### A table of mean nearest-neighbour distance, basal-plane phonon-limited resistivity at 300 K and formation energy for crystals that contain hafnium

This table collects calculated mean nearest-neighbour distance, basal-plane phonon-limited resistivity at 300 K and formation energy for 9 crystals that contain hafnium, obtained with PBEsol in the unnamed plane-wave code.

```
crystal,structure,mean nearest-neighbour distance (Å),basal-plane phonon-limited resistivity at 300 K (μΩ cm),formation energy (eV/atom)
Hf2CN,R-3m,2.274,10.0,-1.502
Hf2SnC,P6_3/mmc,2.459,12.7,-0.850
HfNbC2,P4/mmm,2.258,21.5,-0.822
HfNbSi,P3m1,2.557,24.3,-0.174
HfRu2Si2,I4/mmm,2.476,27.2,-0.760
HfTi3N4,P-6m2,2.135,30.0,-1.793
Hf2WCN2,P3m1,2.216,34.8,-0.943
HfTaVN3,P-6,2.092,48.3,-1.267
HfMo2SiC4,P3m1,1.999,139.8,0.196
```

The basal-plane phonon-limited resistivity at 300 K of HfMo2SiC4, 139.8 μΩ cm, is the highest value in the table, and that of Hf2CN, 10.0 μΩ cm, is the lowest. As a tendency, the basal-plane phonon-limited resistivity at 300 K decreases as the mean nearest-neighbour distance increases, so crystals with a larger mean nearest-neighbour distance mostly show a lower basal-plane phonon-limited resistivity at 300 K. HfNbSi goes against this tendency: its mean nearest-neighbour distance is larger than that of Hf2CN (2.557 Å against 2.274 Å), yet its basal-plane phonon-limited resistivity at 300 K is higher (24.3 μΩ cm against 10.0 μΩ cm). Taking the 3 crystals that contain silicon separately, their mean basal-plane phonon-limited resistivity at 300 K is 63.8 μΩ cm, compared with 26.2 μΩ cm for the remaining crystals.